This table holds calculated values of the Debye temperature, elastic constant C12 and elastic constant C11 for 12 crystals that contain antimony, obtained with SevenNet-0 in SevenNet.

| crystal | structure | elastic Debye temperature (K) | C12 (GPa) | C11 (GPa) |
|---|---|---|---|---|
| CuSbTe2 | P-4m2 | 90.26 | 32 | 51 |
| HgSbSe2 | R-3m | 130.93 | 44 | 71 |
| PdSb3 | Im-3 | 146.30 | 52 | 87 |
| Al4Bi2SbP | P3m1 | 198.45 | 34 | 63 |
| ZrNi2Sb | P6_3/mmc | 256.70 | 140 | 178 |
| Ti2FeCoSb2 | R3m | 304.01 | 95 | 178 |
| Al4SbPN2 | P3m1 | 322.50 | 46 | 104 |
| PbSb2O6 | P-31m | 331.35 | 93 | 196 |
| V6SnSb | Pm-3 | 337.73 | 122 | 210 |
| Os2Sb2O7 | Fd-3m | 402.47 | 174 | 297 |
| Ti2Sb2O7 | Fd-3m | 494.37 | 115 | 271 |
| Si2Sb2O7 | Fd-3m | 541.84 | 180 | 339 |

The elastic constant C11 and the Debye temperature largely go together: a higher elastic constant C11 usually comes with a higher Debye temperature. ZrNi2Sb and Al4SbPN2 go against this tendency: ZrNi2Sb has the higher elastic constant C11 (178 GPa against 104 GPa), yet its Debye temperature is lower (256.70 K against 322.50 K).

The 4 crystals that contain oxygen have a mean Debye temperature of 442.51 K, the others a mean of 223.36 K. The Debye temperature is highest for Si2Sb2O7, at 541.84 K, and lowest for CuSbTe2, at 90.26 K. The calculations do not establish that all of these crystals can be made. Several of them exist only in theory.